Here are 13 crystals that contain phosphorus. For each I give the effective electron mass and volume per atom as I calculated them at the PBEsol level with ABINIT 10.8.3.

| crystal | structure | electron mass (mₑ) | volume per atom (Å³) |
|---|---|---|---|
| YScP2O8 | I-4m2 | 3.065 | 11.149 |
| Ga2In2AsP3 | Pm | 0.061 | 23.267 |
| BPO4 | I-4 | 0.584 | 10.645 |
| ScAl3Ga4P8 | Fmm2 | 0.438 | 20.963 |
| GaPO4 | I-4 | 0.568 | 15.043 |
| GaBSbP | P3m1 | 0.319 | 18.977 |
| Al3As2P | P3m1 | 0.317 | 22.008 |
| Ga2AsP | P3m1 | 0.150 | 21.367 |
| Al2GaSbP2 | Cm | 0.342 | 22.880 |
| AlGa5P6 | Cm | 0.196 | 20.212 |
| Ga5SbAs2P2 | Imm2 | 0.046 | 22.705 |
| Y2VPO8 | I-4m2 | 1.741 | 12.511 |
| AlInP2 | P3m1 | 0.357 | 22.812 |

I see a general trend: a larger effective electron mass usually comes with a smaller volume per atom. An exception I noticed is Al2GaSbP2: its effective electron mass of 0.342 mₑ is above the 0.150 mₑ of Ga2AsP, but its volume per atom, 22.880 Å³, is larger than the 21.367 Å³ I get for Ga2AsP. The 4 crystals that contain oxygen have a mean volume per atom of 12.337 Å³. For the others it is 21.688 Å³.